We calculate the formation energy and maximum zone-centre phonon frequency without LO shift of 12 crystals that contain caesium with MACE-MPA-0, using MACE, and collect the results in the table below.

| crystal | formation energy (eV/atom) | max. phonon at Γ, no LO shift (cm⁻¹) |
|---|---|---|
| CsI (rock salt) | -1.68 | 64 |
| Cs2SnPbI6 (P4/mmm) | -1.13 | 124 |
| Cs2Sn2I3Cl3 (P-4m2) | -1.30 | 197 |
| Cs2Tl2Br3Cl3 (Fmm2) | -1.36 | 197 |
| Cs3CuGe4 (Pmmn) | -0.20 | 238 |
| CsRbAgAuCl6 (F-43m) | -1.14 | 241 |
| Cs2InCuBr6 (I4/mmm) | -1.28 | 255 |
| Cs2La2Sb2O (Imm2) | -1.11 | 407 |
| Cs3PtO2 (P4_2/mnm) | -1.04 | 516 |
| Cs2TaNbO6 (Fm-3m) | -2.43 | 735 |
| CsNb2BiO7 (P4/mmm) | -2.32 | 874 |
| Cs2CdFeGe6N6 (Fm-3m) | 0.65 | 960 |

The formation energy and the maximum zone-centre phonon frequency without LO shift show no clear relation in this table. The formation energy ranges from -2.43 eV/atom for Cs2TaNbO6 up to 0.65 eV/atom for Cs2CdFeGe6N6. If you average the formation energy over the 4 crystals that contain oxygen, you get -1.73 eV/atom. For the remaining crystals you get -0.93 eV/atom.